# Calculated Fermi velocity and density of states near the Fermi level for crystals that contain copper

VASP calculations at the PBE level provide the Fermi velocity and density of states near the Fermi level listed here for 6 crystals that contain copper. Structures used here come from an earlier relaxation with LDA. No calculation is involved in the mean atomic mass, which is taken from the formula.

```
crystal           mean Fermi velocity (×10⁵ m/s)  DOS within 0.2 eV of the Fermi level (states/eV per atom)  mean atomic mass (u)
ZnCu (R-3m)                                 11.5                                                      0.269                 64.46
Cu3Sn (P-6m2)                                7.7                                                      0.402                 77.34
InCuTe2 (P4/mmm)                             7.3                                                      0.466                108.39
Cu2SeO (C2)                                  4.8                                                      0.418                 55.52
TiCu (P4/mmm)                                4.2                                                      1.051                 55.71
Cu2IN (I-4m2)                                3.5                                                      0.673                 67.00
```

Fermi velocity ranges from 3.5 ×10⁵ m/s for Cu2IN to 11.5 ×10⁵ m/s for ZnCu. Crystals with a higher Fermi velocity mostly have a lower density of states near the Fermi level. InCuTe2 and Cu2SeO go against this tendency. The Fermi velocity of InCuTe2 is higher (7.3 ×10⁵ m/s against 4.8 ×10⁵ m/s), but its density of states near the Fermi level is higher (0.466 states/eV per atom against 0.418 states/eV per atom).